For this table we took 6 crystals of space group P4/mmm that contain cobalt and ran PET-OMat-S calculations in UPET 0.3.1 to get their volume per atom and density. The mean atomic mass was simply worked out from each formula and was not part of the calculated results.

```
crystal   volume per atom (Å³)  density (g/cm³)  mean atomic mass (u)
CoAu                     14.57           14.579                   128
Mn5Co4Ni                 11.78            8.025                    57
Ti4Co5Ni                 12.69            7.131                    54
TiAl2Co3                 12.19            6.327                    46
CoNiSi2                  10.95            6.592                    43
CoNiH2                    6.38            7.785                    30
```

On the whole, volume per atom and mean atomic mass moved together here. Where the volume per atom was larger, the mean atomic mass was mostly higher. An exception we marked was Ti4Co5Ni. Its volume per atom of 12.69 Å³ was larger than the 11.78 Å³ of Mn5Co4Ni, but its mean atomic mass of 54 u came out lower than the 57 u of Mn5Co4Ni.